Calculated minimum direct gaps for crystals that contain aluminium

We ran PBEsol calculations in PySCF for 13 crystals that contain aluminium. The table shows the resulting minimum direct gaps. The structures used here come from an earlier relaxation with PBE, which is another method. The mean atomic mass does not come from the calculations. You can get it from the formula alone.

| crystal | minimum direct gap (eV) | mean atomic mass (u) |
|---|---|---|
| AlInAs2 (P-4m2) | 0.42 | 72.91 |
| AlP (R-3m) | 0.67 | 28.98 |
| AlInAsP (Pmm2) | 0.79 | 61.92 |
| AlCuTe2 (I-42d) | 0.96 | 86.43 |
| Al2InAs2P (Imm2) | 1.21 | 58.27 |
| Al12Sb3As8P (Cm) | 1.29 | 54.98 |
| AlB5P6 (Cm) | 1.30 | 22.24 |
| Al3InAs2P2 (Fmm2) | 1.37 | 50.94 |
| AlInP2 (P-4m2) | 1.49 | 50.94 |
| LiAlO2 (P3m1) | 1.84 | 16.48 |
| Al2S3 (R-3c) | 2.66 | 30.03 |
| ScAlN2 (P-4m2) | 2.82 | 24.99 |
| AlGaBN3 (P3m1) | 3.21 | 24.92 |

- Compare the minimum direct gap and mean atomic mass columns. Mostly, where the minimum direct gap is larger, the mean atomic mass is lower.
- Compare Al12Sb3As8P (minimum direct gap 1.29 eV, mean atomic mass 54.98 u) with AlP (minimum direct gap 0.67 eV, mean atomic mass 28.98 u). Al12Sb3As8P has the larger minimum direct gap, yet the higher mean atomic mass.
- The mean minimum direct gap is 1.02 eV for the 5 crystals that contain arsenic. It is 1.87 eV for the remaining crystals.
- The minimum direct gap spans from 0.42 eV for AlInAs2 to 3.21 eV for AlGaBN3.
- Compare Al12Sb3As8P and AlB5P6. The minimum direct gap is nearly equal (1.29 eV and 1.30 eV). The mean atomic mass, however, is 54.98 u and 22.24 u.